**Calculated ionisation energy and band gap of films that contain aluminium**

The ionisation energy and band gap of 10 films that contain aluminium are given in the table below. None of these values is measured: each was calculated with BLYP in SIESTA 5.4.2. The crystal structures had already been relaxed with PBEsol before these calculations were done.

| crystal | crystal structure | film | ionisation energy (eV) | band gap (eV) |
|---|---|---|---|---|
| Y3Al3S2O7(11-20) | – | 8 Å, S at the surface | 7.031 | 3.1 |
| Y3Al3Se2O7(11-20) | – | 8 Å, Se at the surface | 6.714 | 2.6 |
| AlGaO3(0001) | R-3 | 17.7 Å | 6.463 | 3.9 |
| YAlO3(11-20) | – | 8 Å, O at the surface | 6.181 | 4.2 |
| Al3As2P(100) | I-4m2 | 4.0 Å | 5.252 | 2.1 |
| GaAlAs2(11-20) | R3m | 8.0 Å | 4.868 | 1.2 |
| Al4C3(11-20) | R-3m | 6.7 Å | 4.346 | 1.5 |
| Sc2AlInN4(010) | Cm | 7.8 Å | 3.501 | 0.5 |
| ScAlN2(11-20) | R-3m | 6.1 Å | 3.421 | 1.3 |
| Sc3AlN4(010) | C2/m | 7.7 Å | 2.889 | 0.6 |

There is a general tendency for the band gap to be larger where the ionisation energy is higher. One exception concerns Y3Al3S2O7(11-20) and YAlO3(11-20). The ionisation energy is higher for Y3Al3S2O7(11-20) (7.031 eV) than for YAlO3(11-20) (6.181 eV), while the band gap of Y3Al3S2O7(11-20), at 3.1 eV, is smaller than that of YAlO3(11-20), at 4.2 eV. Averaged over the 3 crystals that contain scandium, the ionisation energy is 3.270 eV, compared with 5.836 eV for the rest.